Calculations with PBE in Quantum ESPRESSO give the work function, band gap and surface energy of the 12 films with (11-20) faces shown in the table.

| crystal | crystal structure | film | work function (eV) | band gap (eV) | surface energy (J/m²) |
|---|---|---|---|---|---|
| Al5In2(11-20) | R-3m | 7.7 Å | 3.8 | 0.00 | 0.5 |
| Ti3NbAl2C2(11-20) | P3m1 | 4.6 Å | 3.7 | 0.00 | 2.5 |
| ZrNbC2(11-20) | R-3m | 9.7 Å | 3.5 | 0.00 | 3.1 |
| TaN(11-20) | WC type | 8.9 Å | 4.5 | 0.00 | 3.1 |
| CdNiSe2(11-20) | R3m | 8.2 Å | 5.0 | 0.00 | 0.2 |
| Al3NiPt(11-20) | P3m1 | 6.2 Å | 4.7 | 0.00 | 1.5 |
| CoAg(11-20) | WC type | 9.5 Å | 4.2 | 0.00 | 0.8 |
| LaY(11-20) | R3m | 7.4 Å | 2.8 | 0.00 | 0.9 |
| TiNb2MoN4(11-20) | P-6m2 | 7.3 Å | 3.7 | 0.00 | 2.4 |
| TaNbSi(11-20) | P3m1 | 8.4 Å | 4.2 | 0.00 | 2.1 |
| CaSi2(11-20) | CdI2 type | 7.8 Å | 3.8 | 0.00 | 0.8 |
| NiRu(11-20) | R-3m | 5.2 Å | 4.5 | 0.00 | 2.5 |

Crystals that contain niobium, 4 in number, average a surface energy of 2.5 J/m², the others 1.3 J/m². The work function of these crystals shows no clear dependence on their surface energy.